## Minimum direct gaps of crystals that contain zinc

We calculate the minimum direct gaps of 9 crystals that contain zinc with HSE06@PBE, using GPAW, and collect the results below. A prior PBE relaxation fixes the structures used here. The mean atomic mass does not come from the calculations. It follows directly from the formula.

| crystal | minimum direct gap (eV) | mean atomic mass (u) |
|---|---|---|
| Zn3Cd5SeS7 (P3m1) | 1.50 | 66 |
| MgZn2O3 (Pmm2) | 3.03 | 34 |
| SrLaZnSbO6 (F-43m) | 3.91 | 51 |
| MgZn3O4 (Pmm2) | 2.90 | 36 |
| ZnCd3Te4 (Cm) | 1.39 | 114 |
| Zn2P2O7 (C2/m) | 6.11 | 28 |
| MgZnCl4 (Cmmm) | 4.71 | 39 |
| Ca4ZnO5 (I4/m) | 4.62 | 31 |
| Zn2SnO3 (Cmc2_1) | 3.18 | 50 |

Zn2P2O7 tops the table in minimum direct gap with 6.11 eV. ZnCd3Te4 sits at the bottom with 1.39 eV. In general, where the mean atomic mass is higher, the minimum direct gap is smaller. One exception is SrLaZnSbO6 compared with MgZn3O4. Its mean atomic mass is higher (51 u against 36 u), while its minimum direct gap is larger (3.91 eV against 2.90 eV). Another exception involves MgZnCl4 and MgZn2O3. MgZnCl4 shows the higher mean atomic mass, 39 u versus 34 u, but its minimum direct gap of 4.71 eV is larger than the 3.03 eV of MgZn2O3. Crystals that contain oxygen, 6 in all, average 3.96 eV in minimum direct gap, against 2.53 eV for the remainder.